The table below lists the calculated formation energy and lattice parameter a of 9 crystals of space group P6_3/mmc. All values were obtained with HSE06 in the unnamed code.

```
crystal,formation energy (eV/atom),a (Å)
Na2CO3,-1.781,5.218
NaLiCO3,-1.726,5.062
Li2CO3,-1.813,4.879
LaN,-1.343,4.285
YN,-1.739,4.009
ScTl3C3,1.072,3.726
ScIn3C3,0.495,3.646
ScGa3C3,-0.004,3.367
ScAl3C3,-0.487,3.340
```

In general, the formation energy is lower where the lattice parameter a is larger, although the trend is not strict. Compare ScTl3C3 with ScAl3C3. The lattice parameter a is larger for ScTl3C3 (3.726 Å against 3.340 Å), but the formation energy of ScTl3C3 is higher (1.072 eV/atom against -0.487 eV/atom). The formation energy grows steadily along ScAl3C3 -0.487 eV/atom, ScGa3C3 -0.004 eV/atom, ScIn3C3 0.495 eV/atom, ScTl3C3 1.072 eV/atom, in which only one element changes, each time to the next member down its group.